## A table of net spin moment per atom and formation energy for crystals that contain molybdenum

Here we have 10 crystals that contain molybdenum. For each one the table gives the net spin moment per atom and formation energy. These are calculated values, from PBE+U runs in VASP 6.6.1.

| crystal | structure | net moment per atom (μB) | formation energy (eV/atom) |
|---|---|---|---|
| Gd2Mo3Si4 | P2_1/c | 1.553 | -0.61 |
| Ca4Ni6MoO16 | Fmm2 | 0.000 | -1.75 |
| Sr4Ni6MoO16 | Fmm2 | 0.000 | -1.77 |
| Mn2CoMoO6 | R3 | 1.300 | -1.87 |
| Li2Fe3MoO8 | Cmc2_1 | 0.286 | -1.93 |
| RbFeMo2O8 | P-3m1 | 0.417 | -2.08 |
| CsVMoO6 | Imma | 0.000 | -2.23 |
| Ca4Fe6MoO16 | Fmm2 | 0.000 | -2.24 |
| Ba3Ni2MoO9 | P6_3/mmc | 0.133 | -2.25 |
| Eu3Mo2O9 | R-3c | 1.500 | -2.67 |

Now compare formation energy and net spin moment per atom. In this table there is no clear relation between them. Now group the crystals. Take the 3 that contain nickel. Their net spin moment per atom averages 0.044 μB. For the rest, the average is 0.722 μB.